Computed band gap and formation energy across crystals of four elements

We calculated the band gap and formation energy for 16 crystals of four elements using r2SCAN in GPAW 26.7.0, and the results are gathered in the table.

```
crystal     structure  band gap (eV)  formation energy (eV/atom)
Cs2ZrI3Br3        R3m          2.324                      −1.851
Ca6P3Br2Cl       P31m          2.322                      −1.827
YScAlN3            Pm          1.001                      −1.652
Na4Mg2SeS3         P1          3.150                      −1.319
TaNb3AsP3          Cm          0.000                      −1.006
Zn2CdSe2S        Imm2          1.681                      −0.854
Nb2Mo2Se5S         Pm          0.000                      −0.818
SrZrNi2Sb2        R3m          0.000                      −0.764
Cd5TeSe3S          Pm          0.676                      −0.711
Pb4TeSeS2        C2/m          0.753                      −0.617
HfNb2NiSi4         Pm          0.000                      −0.502
AlGa4InSb6         Cm          0.328                      −0.240
GaIn4BAs6          Cm          0.000                      −0.208
InTlAsP          Pmm2          0.000                      −0.150
NbWMoC3          P3m1          0.000                      −0.138
Nb2Cd3SbP3        R3m          0.000                      −0.051
```

At −0.051 eV/atom, Nb2Cd3SbP3 tops the table in formation energy, while Cs2ZrI3Br3 sits at the bottom with −1.851 eV/atom. Crystals with a larger band gap tend to have a lower formation energy, though the trend has exceptions.

A case that breaks the pattern is Pb4TeSeS2. Its band gap of 0.753 eV is larger than the 0.000 eV of TaNb3AsP3, and yet its formation energy, at −0.617 eV/atom, is higher than the −1.006 eV/atom of TaNb3AsP3. A mean formation energy of −0.199 eV/atom is found for the 3 crystals that contain indium, against −0.932 eV/atom for the remaining ones.